Carbon vacancies in crystals that contain carbon and their calculated outward shift of the neighbours and maximum shift of a host atom

Listed below are the outward shift of the neighbours and maximum shift of a host atom of 11 carbon vacancies in crystals that contain carbon. The numbers come from calculations with PBE as the method and VASP as the code.

| crystal | crystal structure | defect | mean outward shift of neighbours (Å) | max. shift of a host atom (Å) |
|---|---|---|---|---|
| Hf5Al2C3 | R-3m | C vacancy (site 2 of 2), cell of 29 atoms | 0.06 | 0.07 |
| HfTi3CN3 | P4/mmm | C vacancy, cell of 31 atoms | 0.08 | 0.11 |
| YNbC2 | R-3m | C vacancy, cell of 27 atoms | 0.11 | 0.20 |
| ZrNbC2 | R-3m | C vacancy, cell of 27 atoms | 0.09 | 0.12 |
| Si3SnC4 | P-43m | C vacancy, cell of 31 atoms | -0.03 | 0.51 |
| WSiC2 | P6_3mc | C vacancy (4-fold site), cell of 31 atoms | 0.03 | 0.53 |
| Si5Ge2SnC4 | P3m1 | C vacancy (site 3 of 4), cell of 35 atoms | -0.19 | 1.12 |
| TiSiC2 | P6_3mc | C vacancy (next to 1 Si and 3 Ti), cell of 31 atoms | -0.12 | 0.17 |
| Si2GeC3 | P3m1 | C vacancy (next to 1 Ge and 3 Si), cell of 23 atoms | 0.05 | 0.15 |
| Si5Ge2C | Pm | C vacancy, cell of 31 atoms | -0.21 | 1.93 |
| ZrHf2CN2 | I4/mmm | C vacancy, cell of 29 atoms | 0.07 | 0.12 |

- Crystals with a larger maximum shift of a host atom tend to have a smaller outward shift of the neighbours.
- The C vacancy in YNbC2 and the C vacancy in Hf5Al2C3 go against this tendency: the C vacancy in YNbC2 has the larger maximum shift of a host atom (0.20 Å against 0.07 Å), yet its outward shift of the neighbours is larger, 0.11 Å against 0.06 Å.
- The 6 crystals that contain silicon have a mean outward shift of the neighbours of -0.08 Å, the others one of 0.08 Å.
- Of all crystals in the table, the C vacancy in YNbC2 has the largest outward shift of the neighbours, at 0.11 Å, and the C vacancy in Si5Ge2C the smallest, at -0.21 Å.